Here we have 11 crystals of space group I-4m2, and for each of them the elastic constant C11, longitudinal speed of sound and density as calculated with PET-OMat-S. The calculations were run in UPET.

```
crystal	C11 (GPa)	longitudinal speed of sound (km/s)	density (g/cm³)
MgHg4S5	79.78	3.41	6.3
TiAl2Ag	140.44	5.34	5.3
GaIn2Sb3	66.57	3.43	5.4
Ge5Sn2Pb3	74.53	3.32	6.3
Be4CdTe5	94.35	4.17	5.2
Li2NiCuO4	246.83	6.83	4.8
GaIn2Bi3	56.04	2.79	6.7
VSi2BiO8	267.79	6.90	5.4
GaIn2As3	93.78	4.10	5.2
Mg4CdO5	182.69	6.70	3.7
Ni2PdPt	239.71	4.64	13.1
```

There is a tendency here: where the elastic constant C11 is higher, the longitudinal speed of sound is mostly higher as well. MgHg4S5 does not fit this tendency: its elastic constant C11 is higher than that of GaIn2Sb3 (79.78 GPa against 66.57 GPa), yet its longitudinal speed of sound is lower (3.41 km/s against 3.43 km/s). If we change only one element and move it down its group, the elastic constant C11 falls at each step: GaIn2As3 93.78 GPa, GaIn2Sb3 66.57 GPa, GaIn2Bi3 56.04 GPa.